Results for crystals of space group F222: volumes per atom

The table below holds the volumes per atom of 16 crystals of space group F222, obtained from PBEsol calculations performed in GPAW. The mean atomic mass is not a calculated result but follows from the chemical formula.

```json
[
  {"crystal": "TiTaGe4", "mean atomic mass (u)": 86.56, "volume per atom (Å³)": 15.69},
  {"crystal": "ScTaCd2As2", "mean atomic mass (u)": 100.09, "volume per atom (Å³)": 18.41},
  {"crystal": "ZrTaSi4", "mean atomic mass (u)": 64.09, "volume per atom (Å³)": 15.18},
  {"crystal": "ZrNbSi4", "mean atomic mass (u)": 49.41, "volume per atom (Å³)": 15.22},
  {"crystal": "LaVGe4", "mean atomic mass (u)": 80.06, "volume per atom (Å³)": 19.01},
  {"crystal": "ZrHfSi2Ge2", "mean atomic mass (u)": 78.52, "volume per atom (Å³)": 16.71},
  {"crystal": "TiNbSi2Ge2", "mean atomic mass (u)": 57.03, "volume per atom (Å³)": 14.90},
  {"crystal": "TiNbGe4", "mean atomic mass (u)": 71.88, "volume per atom (Å³)": 15.69},
  {"crystal": "ScTaAl2As2", "mean atomic mass (u)": 71.62, "volume per atom (Å³)": 16.67},
  {"crystal": "ScNbGa4", "mean atomic mass (u)": 69.46, "volume per atom (Å³)": 16.99},
  {"crystal": "LaFePdGe2", "mean atomic mass (u)": 89.29, "volume per atom (Å³)": 18.24},
  {"crystal": "ZrVGe4", "mean atomic mass (u)": 72.11, "volume per atom (Å³)": 16.02},
  {"crystal": "YTaGa2As2", "mean atomic mass (u)": 93.19, "volume per atom (Å³)": 17.83},
  {"crystal": "SrYPt4C4", "mean atomic mass (u)": 100.49, "volume per atom (Å³)": 13.99},
  {"crystal": "SrYIr4C4", "mean atomic mass (u)": 99.34, "volume per atom (Å³)": 14.00},
  {"crystal": "ZrVSi4", "mean atomic mass (u)": 42.42, "volume per atom (Å³)": 14.43}
]
```

The data give no clear link between the mean atomic mass and the volume per atom. Going down the group for the varied element, the volume per atom changes direction along the way (ZrVSi4 14.43 Å³, ZrNbSi4 15.22 Å³, ZrTaSi4 15.18 Å³).